In the table that follows, 14 point defects in crystals that contain gallium are listed together with their outward shift of the neighbours, defect formation energy, maximum shift of a host atom and density of states near the Fermi level. These values were not measured but calculated, with PBEsol in GPAW 26.7.0.

| crystal | crystal structure | defect | mean outward shift of neighbours (Å) | defect formation energy (eV) | max. shift of a host atom (Å) | DOS within 0.4 eV of the Fermi level (states/eV per atom) |
|---|---|---|---|---|---|---|
| LiGa2Ir | I4/mmm | Ir-on-Li antisite, +1.5% biaxial strain in the (001) plane, cell of 32 atoms | -0.01 | 0.313 | 0.052 | 0.323 |
| CaGaGe | P6_3/mmc | Ge-on-Ga antisite, cell of 36 atoms | 0.09 | 0.440 | 0.378 | 0.234 |
| Al2Ga | C2/m | Ga vacancy, cell of 35 atoms | -0.07 | 0.496 | 0.103 | 0.395 |
| GaInPt | half-Heusler | Pt-on-In antisite, cell of 24 atoms | -0.04 | 0.556 | 0.054 | 0.352 |
| LaLu2Ga4In5 | Pmm2 | La-on-In antisite (site 5 of 5), cell of 24 atoms | 0.06 | 0.719 | 0.307 | 0.473 |
| GaInAu | half-Heusler | Ga-on-Au antisite, cell of 24 atoms | 0.03 | 0.801 | 0.060 | 0.326 |
| Ga2Cu | P4/mmm | Ga vacancy, cell of 23 atoms | -0.08 | 1.193 | 0.180 | 0.310 |
| Ti2Ga2PtRh | P-6m2 | Ga-on-Ti antisite, cell of 36 atoms | 0.01 | 1.305 | 0.124 | 0.607 |
| NbVGa6 | C2/m | Ga vacancy (next to 8 Ga, 2 Nb and 2 V), cell of 23 atoms | -0.05 | 1.315 | 0.145 | 0.385 |
| Ga2SbAs | P3m1 | Ga-on-As antisite, cell of 36 atoms | -0.06 | 1.394 | 0.085 | 0.187 |
| LiGaAg2 | Heusler | Ga vacancy, cell of 31 atoms | -0.08 | 1.569 | 0.076 | 0.275 |
| LiGa | Fd-3m | Ga-on-Li antisite, cell of 32 atoms | 0.00 | 1.741 | 0.026 | 0.206 |
| LiGaTe2 | R3m | Te vacancy (next to 3 Ga and 1 Li), cell of 27 atoms | -0.07 | 2.931 | 0.158 | 0.248 |
| YGa3 | P6_3/mmc | Y-on-Ga antisite, cell of 24 atoms | 0.04 | 3.557 | 0.320 | 0.358 |

Among the crystals of the table, the Ga-on-Ti antisite in Ti2Ga2PtRh had the highest density of states near the Fermi level, at 0.607 states/eV per atom, and the Ga-on-As antisite in Ga2SbAs the lowest, at 0.187 states/eV per atom. Between the density of states near the Fermi level and the defect formation energy, no clear relation could be made out for these crystals.

The defects were neutral, and their energies referred to atoms exchanged with the pure elements.